Using SIESTA 5.4.2 with RPBE, the Fermi velocity and density were calculated for 13 crystals of three elements. The table below shows what came out.

```
crystal  structure  mean Fermi velocity (×10⁵ m/s)  density (g/cm³)
TaNbMo        I4mm                             4.9            11.64
Zr2CuPt     P4/mmm                             3.5             9.89
InCuPd        P3m1                             8.6             9.25
TaNbP2        Imm2                             3.5             8.59
NbMoN2      P4/mmm                             5.3             8.41
NbMoN2        Pmm2                             4.3             8.39
CrMoN2        Pmm2                             3.2             7.80
MoSiGe        I4mm                             4.1             7.33
Nb2AsP        Imm2                             3.0             7.01
GePbC2         R3m                             6.4             6.62
La2CdGe       Amm2                             1.9             6.24
InAlSb2       Pmm2                             9.5             5.89
Li2InPd      F-43m                             8.6             5.64
```

Of all the crystals in the table, TaNbMo has the highest density, at 11.64 g/cm³, and Li2InPd has the lowest density, at 5.64 g/cm³. In this table, the Fermi velocity and the density do not seem to be related in any clear way. If we pick out the 3 crystals that contain germanium, their mean density comes to 6.73 g/cm³. The others have a mean density of 8.25 g/cm³.